**Crystals of space group Cc that contain oxygen, with minimum optical phonon frequency, maximum zone-centre phonon frequency without LO shift and volume per atom**

This table holds calculated minimum optical phonon frequency, maximum zone-centre phonon frequency without LO shift and volume per atom for 11 crystals of space group Cc that contain oxygen. The method is MACE-MPA-0, and the program is MACE 0.3.16. The mean atomic mass is read off the formula. It is not an output of the calculations.

| crystal | mean atomic mass (u) | min. optical phonon at Γ (cm⁻¹) | max. phonon at Γ, no LO shift (cm⁻¹) | volume per atom (Å³) |
|---|---|---|---|---|
| HfGeN2O | 59 | 77.2 | 685.35 | 17.1 |
| ZrSiN2O | 33 | 108.9 | 833.46 | 15.6 |
| Ca2YNbO6 | 36 | 24.4 | 729.89 | 15.6 |
| SiSnN2O | 38 | 99.4 | 903.47 | 15.4 |
| YNbCd2O6 | 50 | 52.7 | 713.62 | 15.4 |
| HfSiN2O | 50 | 112.2 | 921.45 | 15.2 |
| TiSiN2O | 24 | 102.2 | 814.79 | 14.4 |
| YMg2NbO6 | 33 | 94.6 | 747.47 | 13.6 |
| SiGeN2O | 29 | 156.0 | 927.38 | 13.2 |
| ReMoO5 | 52 | 78.9 | 708.77 | 12.2 |
| YMg2PO6 | 26 | 92.5 | 859.00 | 11.8 |

The minimum optical phonon frequency ranges from 24.4 cm⁻¹ for Ca2YNbO6 up to 156.0 cm⁻¹ for SiGeN2O. Crystals with a higher maximum zone-centre phonon frequency without LO shift mostly have a higher minimum optical phonon frequency too. Ca2YNbO6 and HfGeN2O go against this. Ca2YNbO6 has the higher maximum zone-centre phonon frequency without LO shift, 729.89 cm⁻¹ to 685.35 cm⁻¹, while its minimum optical phonon frequency of 24.4 cm⁻¹ is lower than the 77.2 cm⁻¹ of HfGeN2O. Split the table: 3 crystals contain niobium. Their mean minimum optical phonon frequency is 57.2 cm⁻¹, against 103.4 cm⁻¹ for the rest.